Maximum shift of a host atom and outward shift of the neighbours of point defects in crystals that contain selenium, calculated values

Using the chgnet package at the CHGNet 0.3.0+D3(BJ) level, I obtained the maximum shift of a host atom and outward shift of the neighbours of 6 point defects in crystals that contain selenium, as listed below.

```
crystal     crystal structure                                                                  defect  max. shift of a host atom (Å)  mean outward shift of neighbours (Å)
GeSnSeS3                 P3m1                               S vacancy (site 1 of 3), cell of 23 atoms                           0.23                                 0.192
GaIn3TeSe3               P3m1                                     In-on-Ga antisite, cell of 32 atoms                           0.49                                 0.155
BeSe              zinc blende                                     Be-on-Se antisite, cell of 54 atoms                           0.10                                 0.103
BaSe                   I4/mmm  Ba vacancy, −0.75% biaxial strain in the (001) plane, cell of 31 atoms                           0.10                                 0.083
W2SeS3                      –                 Se-on-S antisite (site 3 of 3), sheet, cell of 36 atoms                           0.03                                 0.005
Mo2Se3S                  P3m1                     Mo vacancy (next to 3 S and 3 Se), cell of 23 atoms                           0.06                                -0.035
```

In most cases, the crystal with the larger outward shift of the neighbours also has the larger maximum shift of a host atom. Not every pair follows this. For the S vacancy in GeSnSeS3 the outward shift of the neighbours is 0.192 Å and for the In-on-Ga antisite in GaIn3TeSe3 it is 0.155 Å, so the S vacancy in GeSnSeS3 has the larger outward shift of the neighbours, yet the maximum shift of a host atom of the S vacancy in GeSnSeS3, 0.23 Å, is smaller than that of the In-on-Ga antisite in GaIn3TeSe3, 0.49 Å. Among these crystals, the outward shift of the neighbours of the S vacancy in GeSnSeS3 is largest, at 0.192 Å, while that of the Mo vacancy in Mo2Se3S is smallest, at -0.035 Å.